**Crystals of two elements, calculated transverse speed of sound, maximum atomic spin moment and longitudinal speed of sound**

The table below lists transverse speed of sound, maximum atomic spin moment and longitudinal speed of sound for 11 crystals of two elements, calculated with PBE in VASP.

```json
[
  {"crystal": "TbO", "structure": "rock salt", "transverse speed of sound (km/s)": 2.898, "max. spin moment of an atom (μB)": 5.57, "longitudinal speed of sound (km/s)": 4.9},
  {"crystal": "MnSe", "structure": "I-4m2", "transverse speed of sound (km/s)": 1.688, "max. spin moment of an atom (μB)": 4.12, "longitudinal speed of sound (km/s)": 3.8},
  {"crystal": "CoCl2", "structure": "I-42d", "transverse speed of sound (km/s)": 1.357, "max. spin moment of an atom (μB)": 2.46, "longitudinal speed of sound (km/s)": 2.3},
  {"crystal": "Fe3Sn", "structure": "Cu3Au type", "transverse speed of sound (km/s)": 2.627, "max. spin moment of an atom (μB)": 2.38, "longitudinal speed of sound (km/s)": 4.9},
  {"crystal": "CrN", "structure": "I4/mmm", "transverse speed of sound (km/s)": 4.885, "max. spin moment of an atom (μB)": 2.34, "longitudinal speed of sound (km/s)": 8.5},
  {"crystal": "CoPd3", "structure": "Cu3Au type", "transverse speed of sound (km/s)": 2.449, "max. spin moment of an atom (μB)": 2.08, "longitudinal speed of sound (km/s)": 4.9},
  {"crystal": "CoPt", "structure": "P4/mmm", "transverse speed of sound (km/s)": 2.638, "max. spin moment of an atom (μB)": 1.91, "longitudinal speed of sound (km/s)": 4.8},
  {"crystal": "MnSi2", "structure": "I4/mmm", "transverse speed of sound (km/s)": 4.887, "max. spin moment of an atom (μB)": 1.03, "longitudinal speed of sound (km/s)": 8.2},
  {"crystal": "Ni2Pd", "structure": "CdI2 type", "transverse speed of sound (km/s)": 2.778, "max. spin moment of an atom (μB)": 0.74, "longitudinal speed of sound (km/s)": 5.4},
  {"crystal": "CuRh", "structure": "Pmma", "transverse speed of sound (km/s)": 2.372, "max. spin moment of an atom (μB)": 0.65, "longitudinal speed of sound (km/s)": 5.0},
  {"crystal": "VN", "structure": "rock salt", "transverse speed of sound (km/s)": 5.115, "max. spin moment of an atom (μB)": 0.33, "longitudinal speed of sound (km/s)": 9.3}
]
```

Transverse speed of sound generally follows longitudinal speed of sound: crystals whose longitudinal speed of sound is higher mostly have a higher transverse speed of sound. CuRh and CoPt run against this tendency. CuRh has the higher longitudinal speed of sound, 5.0 km/s against 4.8 km/s, yet its transverse speed of sound is lower: 2.372 km/s against 2.638 km/s.

The 3 entries that contain cobalt have an average transverse speed of sound of 2.148 km/s, compared with 3.406 km/s for all other entries. Transverse speed of sound is highest for VN (5.115 km/s) and lowest for CoCl2 (1.357 km/s).